Below are 9 crystals that contain oxygen. For each one, the table gives minimum direct gap and formation energy. The values come from LDA calculations in SIESTA.

\begin{tabular}{lrrr}
\hline
crystal & structure & minimum direct gap (eV) & formation energy (eV/atom) \\
\hline
CdCu2O4 & I4\_1/a & 0.3 & -0.947 \\
TaPb2BiO6 & Pmm2 & 1.4 & -1.991 \\
GaIn3O6 & R3 & 1.5 & -1.975 \\
MgZn3O4 & Amm2 & 1.5 & -2.036 \\
Mg3Ga2Cl2O5 & I4/mmm & 2.3 & -2.174 \\
Mg3ZnO4 & P-6m2 & 2.9 & -2.721 \\
SrZrO3 & P4/mbm & 3.3 & -3.802 \\
SiO2 & P4\_12\_12 & 5.7 & -3.024 \\
CaSO4 & Cmcm & 6.7 & -2.537 \\
\hline
\end{tabular}

Crystals with a larger minimum direct gap mostly have a lower formation energy. Compare CaSO4 with SrZrO3. CaSO4 has the larger minimum direct gap: 6.7 eV against 3.3 eV. Its formation energy is higher, though: -2.537 eV/atom against -3.802 eV/atom.